The table below lists the gap between filled and empty levels and maximum shift of a host atom of 14 point defects in crystals that contain hafnium, all calculated with r2SCAN in the unnamed code.

```
crystal,crystal structure,defect,gap between filled and empty levels (eV),max. shift of a host atom (Å)
ZrHf2Te2S4,–,"Hf vacancy, sheet, cell of 35 atoms",0.141,0.923
HfTiSe4,Pc,"Hf vacancy, cell of 23 atoms",0.000,0.799
Hf2TiVO8,Cm,"Hf vacancy (site 1 of 2), cell of 35 atoms",1.854,0.365
HfSi7C8,Pm,"Si-on-C antisite (site 2 of 8), cell of 32 atoms",0.866,0.329
ZrHf3O8,I-42m,"Hf vacancy (site 2 of 2), cell of 47 atoms",0.949,0.215
ScHfTaO6,P4_2nm,"Sc vacancy, cell of 35 atoms",0.000,0.178
ZrHf2Ni4Sb4,I-42m,"Ni vacancy, cell of 32 atoms",0.558,0.149
ZrHf2N4,Cmcm,"N vacancy (next to 3 Hf and 2 Zr), cell of 41 atoms",0.000,0.109
HfVO4,P2_1,"Li interstitial, cell of 25 atoms",0.173,0.106
Hf3SnSe2S6,–,"Se-on-S antisite (next to 2 Hf and 1 Sn), sheet, cell of 36 atoms",0.319,0.094
Hf2InPt2Sb,I-42d,"Li interstitial, cell of 25 atoms",0.000,0.088
ZrHf3Si4Se2S2,I4mm,"Hf vacancy (next to 4 S, 1 Se and 4 Si), cell of 47 atoms",0.000,0.082
ZrHfO4,Pmmn,"Hf-on-Zr antisite, cell of 48 atoms",4.820,0.012
Zr4HfO10,I4/m,"Hf-on-Zr antisite, cell of 45 atoms",3.945,0.010
```

The gap between filled and empty levels and the maximum shift of a host atom do not appear to be connected in any evident way here. If we separate out the 6 crystals that contain oxygen, their mean gap between filled and empty levels is 1.957 eV, against 0.236 eV for the rest.